## A table of density of states near the Fermi level, density and band gap for crystals that contain scandium

The table lists the density of states near the Fermi level, density and band gap of 14 crystals that contain scandium, calculated with PBE in VASP 6.6.1. Densities from PBE are usually slightly too low, as its volumes are slightly larger than measured.

| crystal | structure | DOS within 0.2 eV of the Fermi level (states/eV per atom) | density (g/cm³) | band gap (eV) |
|---|---|---|---|---|
| ScVIr6B | F-43m | 0.55 | 16.511 | 0.000 |
| ScPd5 | F-43m | 0.83 | 9.545 | 0.000 |
| ScCd2Ru | Heusler | 1.19 | 8.210 | 0.000 |
| ScCdAg2 | Heusler | 0.68 | 7.952 | 0.000 |
| RbScRu2O6 | P4/mmm | 0.57 | 5.952 | 0.000 |
| Li2ScTaSe4 | P2/m | 0.42 | 5.917 | 0.000 |
| Sc4AlInRu2 | Pmmm | 0.37 | 5.755 | 0.000 |
| Sc4Al2CuIr | R-3m | 0.60 | 5.564 | 0.000 |
| ScNi2Si2 | I4/mmm | 0.69 | 5.178 | 0.000 |
| BaSc2NbO6 | R32 | 0.50 | 5.037 | 0.000 |
| ScTiN2 | Pmmn | 0.31 | 4.797 | 0.000 |
| Sc2PBr3 | P4/mmm | 0.36 | 3.887 | 0.000 |
| Sc2AlGaP4 | P4/mmm | 0.27 | 3.538 | 0.000 |
| ScAlB4 | Pmmm | 0.24 | 3.453 | 0.000 |

Ordered by density, the crystals fall roughly into the same order of density of states near the Fermi level. The trend does not hold for ScVIr6B relative to ScNi2Si2. The density is higher for ScVIr6B (16.511 g/cm³) than for ScNi2Si2 (5.178 g/cm³), while the density of states near the Fermi level is lower for ScVIr6B (0.55 states/eV per atom) than for ScNi2Si2 (0.69 states/eV per atom). Comparing Li2ScTaSe4 with Sc4Al2CuIr gives a further deviation, since Li2ScTaSe4 combines the higher density (5.917 g/cm³, against 5.564 g/cm³ for Sc4Al2CuIr) with the lower density of states near the Fermi level (0.42 states/eV per atom, against 0.60 states/eV per atom). ScVIr6B has the highest density in the table, at 16.511 g/cm³, and ScAlB4 the lowest, at 3.453 g/cm³.